### Calculated work function and density of states near the Fermi level for films with (100) faces that contain silicon

Using Quantum ESPRESSO 7.5 and the PBEsol method, we computed the work function and density of states near the Fermi level for 13 films with (100) faces that contain silicon, and the table gathers them in one place.

```
crystal           crystal structure                     film  work function (eV)  DOS within 0.2 eV of the Fermi level (states/eV per atom)
TiTaMoSi2Ge(100)                  –   8 Å, Ti at the surface                 3.5                                                      0.675
TiNi4Si2Ge(100)                   –   9 Å, Ti at the surface                 3.8                                                      0.515
Ta2Si(100)                   I4/mcm                    9.2 Å                 3.9                                                      0.867
TiSi(100)                         –   7 Å, Ti at the surface                 4.0                                                      0.694
Ti2SiGe(100)                      –   7 Å, Ti at the surface                 4.0                                                      0.712
AlNi4Si3(100)                     –  10 Å, Al at the surface                 4.2                                                      0.451
YNi2Si2(100)                 I4/mmm                    3.9 Å                 4.3                                                      0.774
NbWSi2Ge2(100)                    –   8 Å, Ge at the surface                 4.4                                                      0.589
Nb3Si3SnAs2(100)                  –  10 Å, Sn at the surface                 4.5                                                      0.501
ScIrSi3(100)                   I4mm                    6.1 Å                 4.5                                                      0.496
TiNbSi4(100)                   Pmma                    7.1 Å                 4.5                                                      0.451
Zn3Cu3Si2(100)                    –   7 Å, Zn at the surface                 4.6                                                      0.256
W2MoSi6(100)                   C2/m                   11.8 Å                 4.8                                                      0.336
```

There is a general tendency in the table for a higher density of states near the Fermi level to go along with a smaller work function. Compare YNi2Si2(100) and TiNi4Si2Ge(100): the density of states near the Fermi level is higher for YNi2Si2(100) (0.774 states/eV per atom, against 0.515 states/eV per atom), while the work function is larger (4.3 eV, against 3.8 eV). A further exception appears with Nb3Si3SnAs2(100) and AlNi4Si3(100). The density of states near the Fermi level of Nb3Si3SnAs2(100) is higher, at 0.501 states/eV per atom compared with 0.451 states/eV per atom for AlNi4Si3(100), but its work function, 4.5 eV, is larger than that of AlNi4Si3(100), which is 4.2 eV. The work function ranges from 3.5 eV for TiTaMoSi2Ge(100) up to 4.8 eV for W2MoSi6(100). If we separate the 4 crystals that contain germanium from the rest, the mean work function comes to 3.9 eV for that group and 4.4 eV for the others.